The table holds 15 crystals that contain nickel. It lists their density of states near the Fermi level and formation energy. Quantum ESPRESSO was used to compute these with PBE. Mean atomic mass is taken from the formula. It is not part of the computed results.

| crystal | structure | DOS within 0.2 eV of the Fermi level (states/eV per atom) | mean atomic mass (u) | formation energy (eV/atom) |
|---|---|---|---|---|
| Ni2IrSi6 | P-3m1 | 0.277 | 53.1 | -0.388 |
| Ni2HgSi | P4/mmm | 0.356 | 86.5 | -0.181 |
| La2VNiO6 | P4/mmm | 0.358 | 48.3 | -2.548 |
| GaNi2As | Pmn2_1 | 0.392 | 65.5 | -0.314 |
| Al3Ni2Cu3 | P-6m2 | 0.489 | 48.6 | -0.267 |
| Ni4CuAgSn2 | P4/mmm | 0.606 | 80.5 | -0.071 |
| SrNi2Ge2 | I4/mmm | 0.641 | 70.1 | -0.501 |
| Mn2ZnNi | P4/mmm | 0.718 | 58.5 | 0.009 |
| NiIrSi | half-Heusler | 0.886 | 93.0 | 0.022 |
| TiAl2Ni | Heusler | 0.981 | 40.1 | -0.321 |
| V6CoNi | Pm-3 | 1.091 | 52.9 | -0.179 |
| CoNiPdPt | Cmmm | 1.226 | 104.8 | 0.017 |
| Co3Ni3Cu2 | R-3m | 1.347 | 60.0 | 0.161 |
| Co2NiAg | I4/mmm | 1.350 | 71.1 | 0.336 |
| Ni2Ru3 | Immm | 1.403 | 84.1 | 0.127 |

The formation energy mostly grows with the density of states near the Fermi level. A few crystals may break this pattern. An exception: SrNi2Ge2 has a density of states near the Fermi level of 0.641 states/eV per atom, above the 0.356 states/eV per atom of Ni2HgSi. Its formation energy, -0.501 eV/atom, is lower than the -0.181 eV/atom of Ni2HgSi.

Ni2HgSi has a density of states near the Fermi level of 0.356 states/eV per atom, and La2VNiO6 one of 0.358 states/eV per atom. These are nearly equal. The formation energy is -0.181 eV/atom for Ni2HgSi but -2.548 eV/atom for La2VNiO6. The highest density of states near the Fermi level belongs to Ni2Ru3, with 1.403 states/eV per atom. The lowest belongs to Ni2IrSi6, with 0.277 states/eV per atom.